## Computed formation energy and mean nearest-neighbour distance of crystals of four elements

This table gives the formation energy and mean nearest-neighbour distance of 9 crystals of four elements. The values are results of calculations with PBEsol in VASP.

| crystal | structure | formation energy (eV/atom) | mean nearest-neighbour distance (Å) |
|---|---|---|---|
| SiGeSn2Te8 | P-42m | 0.0562 | 2.6875 |
| AlGaIn6P8 | Pm | -0.2450 | 2.4719 |
| TaNbV2C4 | C2/m | -0.5550 | 2.1254 |
| Zn2Be3Cd2Se7 | R3m | -0.6086 | 2.3305 |
| ZrHfMo2Si2 | Pmc2_1 | -0.7638 | 2.5749 |
| AlAuHgO4 | R3m | -1.0231 | 2.0109 |
| Li3Co2NiO6 | C2/m | -1.5170 | 1.9318 |
| ZrTi2PbO6 | I-42m | -2.6215 | 2.0730 |
| Zr2TiSiO8 | Cmm2 | -3.1491 | 1.8943 |

The formation energy and the mean nearest-neighbour distance tend to rise together. Where the formation energy is higher, the mean nearest-neighbour distance is mostly larger too. Not every pair follows this. TaNbV2C4 has a formation energy of -0.5550 eV/atom, and ZrHfMo2Si2 one of -0.7638 eV/atom. The mean nearest-neighbour distance of TaNbV2C4 is smaller, however, at 2.1254 Å compared with 2.5749 Å. Of all entries, SiGeSn2Te8 has the highest formation energy (0.0562 eV/atom). At the other end stands Zr2TiSiO8, with -3.1491 eV/atom.